Calculated formation energies for crystals that contain niobium

For 14 crystals that contain niobium we computed the formation energies with PBE in GPAW 26.7.0, and the results are collected in the table. The mean atomic mass in the table is not a result of the calculations but follows directly from the formula.

| crystal | structure | formation energy (eV/atom) | mean atomic mass (u) |
|---|---|---|---|
| Sr2ScNbO6 | I4/m | -3.13 | 40.9 |
| LaNbO4 | Pmc2_1 | -3.08 | 49.3 |
| ZrHfNb2O8 | P422 | -2.88 | 48.6 |
| NbBO4 | I4_1/amd | -2.57 | 28.0 |
| KNbO3 | cubic perovskite | -2.53 | 36.0 |
| Cs4NbBiBr12 | R-3m | -1.42 | 99.6 |
| ZrHfNb2N4 | Pmm2 | -1.38 | 63.9 |
| Nb5Si3 | P6_3/mcm | -0.60 | 68.6 |
| TaNb3Ge2Se2 | C2 | -0.47 | 95.4 |
| NbCr2WN2 | P4/nmm | -0.47 | 68.1 |
| TaNb2Ru9 | P4/mmm | -0.16 | 106.4 |
| TaNbMo | P3m1 | -0.08 | 123.3 |
| TaNb | P4/mmm | 0.00 | 136.9 |
| NbAg | Pmma | 0.26 | 100.4 |

There is a tendency in the table: a higher formation energy mostly comes with a higher mean atomic mass. An example that breaks the trend is KNbO3, which has a higher formation energy than LaNbO4 (-2.53 eV/atom and -3.08 eV/atom) but a mean atomic mass that is lower (36.0 u and 49.3 u). Averaged over the 5 crystals that contain oxygen, the formation energy is -2.84 eV/atom. For the remaining crystals the average is -0.48 eV/atom. The highest formation energy belongs to NbAg (0.26 eV/atom), the lowest formation energy to Sr2ScNbO6 (-3.13 eV/atom).